Table of volume per atom, effective electron mass and band gap for crystals of space group Imma

For 7 crystals of space group Imma, I ran LDA calculations in CP2K and collected the volume per atom, effective electron mass and band gap in the table below. The mean atomic mass follows from the formula alone and was not computed.

```
crystal,volume per atom (Å³),electron mass (mₑ),band gap (eV),mean atomic mass (u)
Zn2SnO4,11.268,0.22,0.927,44.8
MgGaInO4,11.495,0.26,2.135,39.0
ZnAlInO4,10.836,0.26,2.186,38.7
Mg2SnO4,11.365,0.29,2.649,33.0
MgScGaO4,10.964,0.34,3.352,29.0
TiHgO3,11.010,0.44,1.344,59.3
YAlO3,9.749,0.75,4.334,32.8
```

There is a tendency for the mean atomic mass to be lower where the band gap is larger. TiHgO3 and Zn2SnO4 go against this: the band gap of TiHgO3 is larger (1.344 eV against 0.927 eV), yet its mean atomic mass is higher (59.3 u against 44.8 u). Zn2SnO4 sits at the low end with a band gap of 0.927 eV, and YAlO3 at the high end with 4.334 eV.